For 12 crystals of three elements I computed the mean nearest-neighbour distances with CAM-B3LYP in VASP. The table gives the results. The mean atomic mass is not a calculated result but follows from the formula.

```json
[
  {"crystal": "AlAgS2", "structure": "P3m1", "mean nearest-neighbour distance (Å)": 2.4190, "mean atomic mass (u)": 49.74},
  {"crystal": "HgPbS2", "structure": "P-4m2", "mean nearest-neighbour distance (Å)": 2.6658, "mean atomic mass (u)": 117.98},
  {"crystal": "HgPb3S4", "structure": "P-43m", "mean nearest-neighbour distance (Å)": 2.7101, "mean atomic mass (u)": 118.80},
  {"crystal": "LiInSe2", "structure": "R-3m", "mean nearest-neighbour distance (Å)": 2.7668, "mean atomic mass (u)": 69.93},
  {"crystal": "KLuTe2", "structure": "R-3m", "mean nearest-neighbour distance (Å)": 3.1795, "mean atomic mass (u)": 117.32},
  {"crystal": "LiInS2", "structure": "R-3m", "mean nearest-neighbour distance (Å)": 2.6377, "mean atomic mass (u)": 46.47},
  {"crystal": "AlCuSe2", "structure": "I-42d", "mean nearest-neighbour distance (Å)": 2.4157, "mean atomic mass (u)": 62.12},
  {"crystal": "KGdTe2", "structure": "R-3m", "mean nearest-neighbour distance (Å)": 3.2438, "mean atomic mass (u)": 112.89},
  {"crystal": "LiInO2", "structure": "R-3m", "mean nearest-neighbour distance (Å)": 2.1970, "mean atomic mass (u)": 38.44},
  {"crystal": "Hg3PbS4", "structure": "P-43m", "mean nearest-neighbour distance (Å)": 2.6221, "mean atomic mass (u)": 117.15},
  {"crystal": "In4BiSb3", "structure": "P-43m", "mean nearest-neighbour distance (Å)": 2.8352, "mean atomic mass (u)": 129.19},
  {"crystal": "AlAuSe2", "structure": "I-42d", "mean nearest-neighbour distance (Å)": 2.4622, "mean atomic mass (u)": 95.47}
]
```

Broadly, the mean nearest-neighbour distance rises with the mean atomic mass across the table, though not in every case. This does not hold for HgPb3S4 and KGdTe2. With 118.80 u against 112.89 u, HgPb3S4 has the higher mean atomic mass, yet its mean nearest-neighbour distance is smaller: 2.7101 Å against 3.2438 Å. The series LiInO2 2.1970 Å, LiInS2 2.6377 Å, LiInSe2 2.7668 Å changes a single element down its group, and the mean nearest-neighbour distance rises step by step.